### Crystals that contain germanium: Fermi velocity and density of states near the Fermi level

For 6 crystals that contain germanium, the Fermi velocity and density of states near the Fermi level were calculated with PBE. The calculations were run in GPAW 26.7.0, and the results are collected in the table below. The crystal structures had been relaxed with PBEsol before these calculations. Mean atomic masses are taken from the formula of each crystal.

| crystal | structure | mean atomic mass (u) | mean Fermi velocity (×10⁵ m/s) | DOS within 0.2 eV of the Fermi level (states/eV per atom) |
|---|---|---|---|---|
| BeGeBi2 | P3m1 | 124.9 | 5.2 | 0.2 |
| Ca2AuGe | Amm2 | 87.4 | 3.8 | 0.6 |
| VGe2Sb | R3m | 79.5 | 2.5 | 0.7 |
| NiRuGe2 | P4/mmm | 76.3 | 4.3 | 0.5 |
| Co2SiGe | P4/mmm | 54.6 | 3.9 | 0.5 |
| Ni2SiGe | Pmm2 | 54.5 | 5.9 | 0.3 |

The density of states near the Fermi level ranges from 0.2 states/eV per atom for BeGeBi2 to 0.7 states/eV per atom for VGe2Sb. Crystals with a higher density of states near the Fermi level tend to have a lower Fermi velocity. Ni2SiGe and BeGeBi2 run against this tendency. Ni2SiGe has the higher density of states near the Fermi level (0.3 states/eV per atom against 0.2 states/eV per atom), yet its Fermi velocity is higher (5.9 ×10⁵ m/s against 5.2 ×10⁵ m/s).